Mean nearest-neighbour distances of crystals that contain iron

In this example, 8 crystals that contain iron are compared. Their mean nearest-neighbour distances were calculated with PBEsol+U, using VASP 6.6.1. It should be kept in mind that the mean atomic mass follows from the formula and is not a result of the calculations.

| crystal | structure | mean nearest-neighbour distance (Å) | mean atomic mass (u) |
|---|---|---|---|
| FeSbI | Pmn2_1 | 2.54 | 101.5 |
| Ba2FePbO6 | Fm-3m | 2.15 | 63.4 |
| AlFeO3 | R32 | 1.90 | 26.2 |
| NbFeSb | half-Heusler | 2.54 | 90.2 |
| FePI | Pmn2_1 | 2.36 | 71.2 |
| BiFeO3 | R3c | 2.03 | 62.6 |
| FeAsI | Pmn2_1 | 2.43 | 85.9 |
| FeO | R-3m | 2.12 | 35.9 |

It can be seen that mean atomic mass and mean nearest-neighbour distance mostly rise together: the crystals with a higher mean atomic mass usually have a larger mean nearest-neighbour distance. An exception to this tendency is formed by BiFeO3 and FeO. The mean atomic mass of BiFeO3 is higher (62.6 u against 35.9 u), yet its mean nearest-neighbour distance (2.03 Å) is smaller than that of FeO (2.12 Å). The series FePI 2.36 Å, FeAsI 2.43 Å, FeSbI 2.54 Å shows what happens when one element is moved down its group of the periodic table: the mean nearest-neighbour distance increases at every step.